# Calculated volume per atom, elastic constant C12, maximum zone-centre phonon frequency without LO shift and elastic constant C11 of crystals that contain magnesium

This table covers 12 crystals that contain magnesium. For each crystal it gives the volume per atom, elastic constant C12, maximum zone-centre phonon frequency without LO shift and elastic constant C11. The values come from calculations with PET-MAD-S 1.6, run in UPET 0.3.1.

```
crystal      structure  volume per atom (Å³)  C12 (GPa)  max. phonon at Γ, no LO shift (cm⁻¹)  C11 (GPa)
YMg2            P6/mmm                 26.47       18.5                                 246.4         80
Mg2Cd2HgTe5        R3m                 34.67       29.9                                 277.6         54
MgS           wurtzite                 22.71       47.7                                 338.7         87
MgZnTe2            R3m                 31.02       26.8                                 271.5         67
Li6MgI8          Fm-3m                 28.68       11.9                                 295.9         34
MgCu2PbTe4         I-4                 31.00       37.1                                 256.5         53
MgSnBi2            R3m                 37.45       31.4                                 269.2         54
MgGaIn           I-4m2                 24.07       34.6                                 234.5         43
MgZr4GeC2        P-6m2                 17.84       49.7                                 560.7        211
MgCuSb        P6_3/mmc                 20.50       92.1                                 218.4        136
MgBeSe2           R-3m                 17.71       73.8                                 425.5        106
CsRbMg2F6       P4/mmm                 14.08       51.8                                 434.4        122
```

No crystal in the table has an elastic constant C11 above that of MgZr4GeC2, which is 211 GPa. None has an elastic constant C11 below that of Li6MgI8, which is 34 GPa. The table shows a tendency. The elastic constant C11 mostly grows with the elastic constant C12.

Compare MgCu2PbTe4 with YMg2. The elastic constant C12 is higher for MgCu2PbTe4 (37.1 GPa against 18.5 GPa). The elastic constant C11 is lower for MgCu2PbTe4 (53 GPa against 80 GPa). This runs against the tendency. The tendency also fails for MgGaIn and MgZnTe2. Here MgGaIn has a higher elastic constant C12 (34.6 GPa versus 26.8 GPa). Its elastic constant C11, however, is lower (43 GPa versus 67 GPa). Calculations of this kind do not show whether these crystals can be made. Some of them exist only on paper.